## Formation energy and density of states near the Fermi level of crystals of four elements: calculated values

Calculations with PBE+D3(BJ) in GPAW gave the formation energy and density of states near the Fermi level of 9 crystals of four elements, which the table reports. The column of mean atomic mass is derived from the formula alone.

| crystal | structure | mean atomic mass (u) | formation energy (eV/atom) | DOS within 0.2 eV of the Fermi level (states/eV per atom) |
|---|---|---|---|---|
| ReWTe3S | P3m1 | 130.8 | −0.116 | 0.503 |
| AuSbPCl | P3m1 | 96.3 | 0.006 | 0.370 |
| Sc2Bi2As3Cl3 | C2/m | 83.9 | −0.994 | 0.142 |
| NbW2Se2S4 | Cm | 83.0 | −0.910 | 0.344 |
| TaNbSeS3 | P3m1 | 74.8 | −1.099 | 0.822 |
| NbSbAs2Cl2 | P-6m2 | 72.6 | −0.235 | 0.538 |
| ZrV2Se5S | P3m1 | 68.9 | −0.920 | 0.430 |
| TiNbSnS6 | P3m1 | 50.2 | −1.008 | 0.299 |
| InB3SbN3 | Pmm2 | 38.9 | −0.090 | 0.194 |

The density of states near the Fermi level ranges from 0.142 states/eV per atom for Sc2Bi2As3Cl3 to 0.822 states/eV per atom for TaNbSeS3. The density of states near the Fermi level and the mean atomic mass appear unrelated in these data. For the 3 crystals that contain selenium, the mean density of states near the Fermi level is 0.532 states/eV per atom. The remaining entries average 0.341 states/eV per atom.